Crystals of three elements: minimum direct gap, effective electron mass and effective hole mass

We start from a table of 15 crystals of three elements. For each one it gives the minimum direct gap, effective electron mass and effective hole mass, as calculated with LDA in VASP. A relaxation with r2SCAN preceded these calculations and provided the crystal structures.

| crystal | structure | minimum direct gap (eV) | electron mass (mₑ) | hole mass (mₑ) |
|---|---|---|---|---|
| Cd8Te7Se | Pmm2 | 0.330 | 0.035 | 0.096 |
| TiRuO3 | R3c | 0.426 | 1.315 | 0.883 |
| Sc4InN5 | Immm | 0.701 | 0.293 | 0.460 |
| AlIn4P5 | R3m | 0.721 | 0.064 | 0.149 |
| Sr3Si2As4 | C2/c | 0.831 | 0.410 | 0.347 |
| Si7PbC8 | Pm | 0.989 | 0.273 | 0.617 |
| YCuTe2 | I-42d | 1.274 | 0.940 | 1.680 |
| Si7SnC8 | Pm | 1.553 | 0.358 | 0.673 |
| LiGaSe2 | I-42d | 1.998 | 0.226 | 0.420 |
| KAgBr2 | P-3m1 | 2.067 | 0.282 | 1.024 |
| Zr3Si3N8 | R3 | 2.346 | 0.976 | 1.761 |
| SrMgC4 | Cmmm | 2.639 | 0.497 | 1.316 |
| ThTi2O6 | C2/m | 3.186 | 1.725 | 1.264 |
| K3TaO8 | I-42m | 3.227 | 1.469 | 3.569 |
| Si3SnO8 | C2/m | 3.435 | 0.391 | 1.296 |

The largest minimum direct gap in the table is that of Si3SnO8, at 3.435 eV. At the other end stands Cd8Te7Se, with 0.330 eV. As a rule, the minimum direct gap and the effective hole mass rise together here, although the rule need not hold for every pair. Not every pair follows this. Although LiGaSe2 has a larger minimum direct gap than TiRuO3 (1.998 eV against 0.426 eV), its effective hole mass is smaller (0.420 mₑ against 0.883 mₑ). Look at ThTi2O6 (minimum direct gap 3.186 eV, effective hole mass 1.264 mₑ) and K3TaO8 (minimum direct gap 3.227 eV, effective hole mass 3.569 mₑ): close in the one, clearly apart in the other.